Computed mean nearest-neighbour distance and density of states near the Fermi level for a set of crystals of three elements

Listed: mean nearest-neighbour distance and density of states near the Fermi level of 12 crystals of three elements. All values were calculated with PBEsol in Quantum ESPRESSO.

| crystal | mean nearest-neighbour distance (Å) | DOS within 0.2 eV of the Fermi level (states/eV per atom) |
|---|---|---|
| Ru4AsP (P4mm) | 2.3004 | 1.122 |
| Hf3Zn2Au (P-3m1) | 2.8351 | 0.956 |
| Zr2CoCu (Pm) | 2.6226 | 0.891 |
| YFeS3 (cubic perovskite) | 2.4135 | 0.824 |
| Li2TaSe2 (P-4m2) | 2.5508 | 0.798 |
| VAlGe2 (R3m) | 2.7006 | 0.727 |
| Cu3NF3 (Pm-3m) | 2.0757 | 0.620 |
| CaZn2Ag (Heusler) | 2.8704 | 0.497 |
| PtGe2Te3 (Immm) | 2.8041 | 0.410 |
| CaPd2As2 (I4/mmm) | 2.6393 | 0.365 |
| TaNbB2 (Amm2) | 2.1352 | 0.225 |
| Al4CuRu (C2/m) | 2.5877 | 0.223 |

The density of states near the Fermi level ranges from 0.223 states/eV per atom for Al4CuRu to 1.122 states/eV per atom for Ru4AsP. The density of states near the Fermi level does not follow the mean nearest-neighbour distance in any clear way here.